Calculated density and volume per atom of crystals of space group P-3m1

The table below lists the density and volume per atom of 9 crystals of space group P-3m1, all calculated with LDA in Quantum ESPRESSO 7.5.

| crystal | density (g/cm³) | volume per atom (Å³) |
|---|---|---|
| HfSnTe4 | 7.686 | 29.08 |
| Zr4Al2CN | 5.699 | 16.20 |
| Hf4Al2CN | 10.648 | 15.48 |
| Al3Pd2 | 6.338 | 15.40 |
| Ti4Al2CN | 4.359 | 12.93 |
| CrMoP2 | 6.795 | 12.82 |
| ScInCu2O4 | 5.770 | 12.62 |
| Al3Co2Ir | 9.215 | 11.74 |
| VCrMo2N4 | 8.204 | 8.88 |

Looking down the volume per atom column, the values run from 8.88 Å³ for VCrMo2N4 up to 29.08 Å³ for HfSnTe4. Knowing the volume per atom of a crystal in this table tells us little about its density. We recall that density is mean atomic mass divided by volume per atom. For masses in u and volumes in Å³, the conversion factor to g/cm³ is 1.6605.